This section reports calculated values of the net spin moment per atom and elastic constant C13 for 8 crystals that contain chromium. All calculations were carried out in VASP 6.6.1 at the PBEsol level.

```
crystal             net moment per atom (μB)  C13 (GPa)
LiCrS2 (P-3m1)                         0.750      31.54
Ba2MnCrO6 (P4/mmm)                     0.498     131.51
CrP2 (P6/mmm)                          0.682      45.59
NaCrS2 (P-3m1)                         0.750      33.01
HfCrC2 (P4/mmm)                        0.380     105.79
TaCrC2 (P4/mmm)                        0.504     101.88
NbCrC2 (P4/mmm)                        0.425     113.30
CrAgS2 (P-3m1)                         0.750      79.58
```

The data suggest an inverse link between net spin moment per atom and elastic constant C13, in the sense that a lower elastic constant C13 is mostly found together with a larger net spin moment per atom. A counterexample is provided by Ba2MnCrO6 and HfCrC2. The former has the larger net spin moment per atom, 0.498 μB as opposed to 0.380 μB, but the higher elastic constant C13, 131.51 GPa as opposed to 105.79 GPa. Of all crystals listed, Ba2MnCrO6 shows the highest elastic constant C13 (131.51 GPa). At the other end of the range stands LiCrS2, with 31.54 GPa. Averaged over the 3 crystals that contain sulfur, the elastic constant C13 is 48.04 GPa. The average for the other crystals is 99.61 GPa.